Crystals of space group P4/mmm, calculated maximum zone-centre phonon frequency without LO shift and mean nearest-neighbour distance

The table lists maximum zone-centre phonon frequency without LO shift and mean nearest-neighbour distance for 14 crystals of space group P4/mmm, calculated with r2SCAN in VASP.

| crystal | max. phonon at Γ, no LO shift (cm⁻¹) | mean nearest-neighbour distance (Å) |
|---|---|---|
| Nb2CN | 533 | 2.220 |
| YSc5N6 | 670 | 2.232 |
| AgHgO | 489 | 2.265 |
| ZrHfN2 | 516 | 2.274 |
| Ca2MgPN | 590 | 2.407 |
| Ca2MgAsN | 554 | 2.430 |
| NiCu | 286 | 2.487 |
| Ca2MgSbN | 449 | 2.496 |
| MnGa | 247 | 2.675 |
| Hg2Pt | 159 | 2.813 |
| Hg2TeS | 170 | 2.915 |
| CdPbSe2 | 118 | 2.973 |
| ZrAl | 285 | 2.990 |
| Cs2BrCl | 126 | 3.645 |

Crystals with a larger mean nearest-neighbour distance mostly have a lower maximum zone-centre phonon frequency without LO shift. An exception: Ca2MgAsN has a larger mean nearest-neighbour distance than AgHgO (2.430 Å against 2.265 Å), while its maximum zone-centre phonon frequency without LO shift is higher (554 cm⁻¹ against 489 cm⁻¹). ZrAl and Hg2Pt likewise go against the tendency. The mean nearest-neighbour distance of ZrAl is larger (2.990 Å against 2.813 Å), and still its maximum zone-centre phonon frequency without LO shift is higher (285 cm⁻¹ against 159 cm⁻¹). In the series Ca2MgPN 590 cm⁻¹, Ca2MgAsN 554 cm⁻¹, Ca2MgSbN 449 cm⁻¹, one element moves down its group and the maximum zone-centre phonon frequency without LO shift falls at each step.